Band gap and formation energy across crystals that contain phosphorus

Here we have 10 crystals that contain phosphorus, and the table gives their band gap and formation energy as we calculate them with RPBE+D3 in GPAW. Unlike the other columns, the mean atomic mass follows from the formula rather than from the calculations.

| crystal | structure | band gap (eV) | formation energy (eV/atom) | mean atomic mass (u) |
|---|---|---|---|---|
| SnPbP2 | P3m1 | 0.663 | 0.0348 | 96.96 |
| GePbP2 | P3m1 | 0.256 | 0.0734 | 85.44 |
| SiPbP2 | P3m1 | 0.353 | 0.0176 | 74.31 |
| Ga3As2P | Imm2 | 0.757 | −0.3865 | 65.00 |
| NaSrIn3P4 | P-43m | 0.416 | −0.3422 | 64.33 |
| GaP | wurtzite | 1.400 | −0.4311 | 50.35 |
| GaP | zinc blende | 1.682 | −0.4397 | 50.35 |
| AlP | R-3m | 0.735 | −0.3695 | 28.98 |
| B4PN3 | P-6m2 | 0.250 | −0.1730 | 14.53 |
| B6P | R-3m | 2.477 | −0.3311 | 13.69 |

- When the formation energy goes up, the band gap mostly goes down.
- Not every pair follows it. B6P has a formation energy of −0.3311 eV/atom and Ga3As2P one of −0.3865 eV/atom, but the band gap of B6P is 2.477 eV, which is larger than the 0.757 eV of Ga3As2P.
- Of all these crystals, GaP (zinc blende) shows the lowest formation energy at −0.4397 eV/atom, while GePbP2 reaches 0.0734 eV/atom, the highest formation energy here.

With RPBE+D3, we usually get band gaps smaller than the measured values.